Crystals that contain molybdenum: density of states near the Fermi level, volume per atom and Fermi velocity

For 8 crystals that contain molybdenum, density of states near the Fermi level, volume per atom and Fermi velocity as calculated with PBEsol using VASP.

\begin{tabular}{lrrr}
\hline
crystal & DOS within 0.2 eV of the Fermi level (states/eV per atom) & volume per atom (Å³) & mean Fermi velocity (×10⁵ m/s) \\
\hline
TiCuMo (half-Heusler) & 1.420 & 17.248 & 1.9 \\
TaRhWMo (F-43m) & 1.212 & 15.542 & 3.2 \\
AlRhMo (Pmmm) & 1.066 & 16.918 & 3.9 \\
FeMo (Cmme) & 0.760 & 13.270 & 4.4 \\
CuPtMo2 (Pmm2) & 0.590 & 14.220 & 3.8 \\
MoSiC2 (R3m) & 0.398 & 11.485 & 3.1 \\
TiRe2Mo (Heusler) & 0.394 & 14.809 & 4.2 \\
TaMoCN (R3m) & 0.350 & 10.644 & 5.8 \\
\hline
\end{tabular}

Where density of states near the Fermi level is higher, volume per atom is mostly larger as well. FeMo and TiRe2Mo go against this. FeMo has the higher density of states near the Fermi level (0.760 states/eV per atom against 0.394 states/eV per atom) but a smaller volume per atom (13.270 Å³ against 14.809 Å³).